This table covers 11 crystals that contain tin. Their volume per atom, formation energy and density were calculated with PBEsol using VASP 6.6.1. Unlike the other columns, the mean atomic mass requires no calculation beyond the formula.

<table>
<tr><th>crystal</th><th>structure</th><th>volume per atom (Å³)</th><th>formation energy (eV/atom)</th><th>mean atomic mass (u)</th><th>density (g/cm³)</th></tr>
<tr><td>SiSnC</td><td>C2/m</td><td>17.0</td><td>0.4746</td><td>53</td><td>5.2</td></tr>
<tr><td>GeSn4Pb7</td><td>Cm</td><td>37.4</td><td>0.2278</td><td>166</td><td>7.4</td></tr>
<tr><td>Si2Ge3Sn</td><td>P3m1</td><td>23.6</td><td>0.0782</td><td>65</td><td>4.6</td></tr>
<tr><td>ZnCdSn2Sb4</td><td>I-4</td><td>32.6</td><td>-0.0021</td><td>113</td><td>5.7</td></tr>
<tr><td>Cu12Sn3Sb</td><td>Fmm2</td><td>13.9</td><td>-0.0064</td><td>78</td><td>9.2</td></tr>
<tr><td>Cu3Au3Sn2</td><td>P-6m2</td><td>16.5</td><td>-0.0171</td><td>127</td><td>12.8</td></tr>
<tr><td>ZrCo6Si2Sn4</td><td>P-6m2</td><td>14.3</td><td>-0.2808</td><td>75</td><td>8.7</td></tr>
<tr><td>Co3Ni3Sn4S4</td><td>Cm</td><td>15.3</td><td>-0.4478</td><td>68</td><td>7.4</td></tr>
<tr><td>MgCdSn4O6</td><td>P3m1</td><td>16.8</td><td>-1.2159</td><td>59</td><td>5.8</td></tr>
<tr><td>HfGeSn2O8</td><td>P2/m</td><td>11.5</td><td>-2.2115</td><td>51</td><td>7.4</td></tr>
<tr><td>HfSnO3</td><td>I4/m</td><td>16.0</td><td>-2.5848</td><td>69</td><td>7.1</td></tr>
</table>

The volume per atom and the formation energy mostly rise together in this table. Compared with Cu12Sn3Sb, MgCdSn4O6 has a larger volume per atom, 16.8 Å³ against 13.9 Å³. Even so, its formation energy of -1.2159 eV/atom is lower than that of Cu12Sn3Sb, -0.0064 eV/atom. Of the crystals listed, GeSn4Pb7 has the largest volume per atom, 37.4 Å³, and HfGeSn2O8 the smallest, 11.5 Å³.